# Crystals that contain manganese: calculated mean nearest-neighbour distance and degree of spin polarisation near the Fermi level

The table lists 10 crystals that contain manganese with their mean nearest-neighbour distance and degree of spin polarisation near the Fermi level, calculated with PBEsol in VASP 6.6.1. Not all of these crystals have been made, and calculations like these cannot show whether they can be.

```
crystal    structure  mean nearest-neighbour distance (Å)  degree of spin polarisation (%)
Mn6Zn2SeC     P4/mmm                               2.1364                               40
MnCoPdPt        Pmmm                               2.6439                               18
MnPtSiGe        P2_1                               2.3670                               14
MnCoNi5Cu       Pmmm                               2.4581                               17
MnFe          P4/nmm                               2.3820                               48
BaMn2Bi2      I4/mmm                               2.9350                               46
MnFeBi2O6        R-3                               2.0230                               98
GdMn       CsCl type                               3.0136                               39
MnNiRuGe       F-43m                               2.5366                               33
MnAlPb        P4/nmm                               2.6559                               16
```

The mean nearest-neighbour distance ranges from 2.0230 Å for MnFeBi2O6 to 3.0136 Å for GdMn. The degree of spin polarisation near the Fermi level does not follow the mean nearest-neighbour distance in any clear way here. MnPtSiGe and MnFe show that a similar mean nearest-neighbour distance need not mean a similar degree of spin polarisation near the Fermi level. The mean nearest-neighbour distances are 2.3670 Å and 2.3820 Å, the degrees of spin polarisation near the Fermi level 14 % and 48 %.